This table holds 10 point defects in crystals that contain aluminium. Each row gives the gap between filled and empty levels and defect formation energy, calculated with PBE in VASP.

```
crystal     crystal structure                                                                   defect  gap between filled and empty levels (eV)  defect formation energy (eV)
Ga3AlAs4                   Pm                                        Li interstitial, cell of 33 atoms                                     0.000                           0.2
Al3GaAs2P2                 Pm               As-on-P antisite (next to 3 Al and 1 Ga), cell of 32 atoms                                     1.440                           0.3
Ba3AlAs3                 Cmce                                      As-on-Al antisite, cell of 28 atoms                                     0.463                           1.6
AlGa4As5                  R3m                        Ga-on-As antisite (site 1 of 5), cell of 30 atoms                                     0.000                           1.9
AlCuSeS                    Cm  S vacancy, −2.25% biaxial strain in the (11-20) plane, cell of 35 atoms                                     0.629                           2.0
Al3SbAs2                 Imm2              Sb-on-Al antisite (next to 3 As and 1 Sb), cell of 30 atoms                                     0.392                           2.1
Al2Ga3InP6               P3m1                                P vacancy (site 4 of 6), cell of 35 atoms                                     0.000                           3.5
AlInO3                    R32                                      In-on-Al antisite, cell of 40 atoms                                     2.249                           3.8
Lu4NbAlO10                 Cc                               O vacancy (site 4 of 10), cell of 31 atoms                                     0.892                           6.1
Sc4AlN5                  R-3m                               Sc vacancy (site 2 of 2), cell of 39 atoms                                     0.000                           9.3
```

The gap between filled and empty levels neither rises nor falls in any clear way with the defect formation energy here.

All defects here are neutral, and we take their energies for atoms exchanged with the pure elements.